## Calculated minimum direct gap and electron affinity for films with (001) faces

The table lists the minimum direct gap and electron affinity of 7 films with (001) faces, calculated with PW91 in VASP. The geometries used here were relaxed with PBE in an earlier step.

| crystal | crystal structure | film | minimum direct gap (eV) | electron affinity (eV) |
|---|---|---|---|---|
| OsS2(001) | Pa-3 | 11.3 Å | 0.38 | 4.6 |
| SnS2(001) | Fd-3m | 7.9 Å | 0.99 | 5.1 |
| ZrO2(001) | I4_1/amd | 8.1 Å | 3.36 | 2.7 |
| HfO2(001) | I4_1/amd | 7.9 Å | 3.75 | 2.3 |
| LuScO3(001) | C2/m | 11.7 Å | 3.94 | 2.2 |
| SiO2(001) | P4_12_12 | 7.1 Å | 3.49 | 4.7 |
| GeO2(001) | P4_12_12 | 11.0 Å | 1.87 | 6.3 |

In most pairs, the crystal with the larger minimum direct gap has the smaller electron affinity. The tendency fails for GeO2(001) and OsS2(001). Although GeO2(001) has the larger minimum direct gap, 1.87 eV against 0.38 eV, its electron affinity of 6.3 eV is larger than the 4.6 eV of OsS2(001).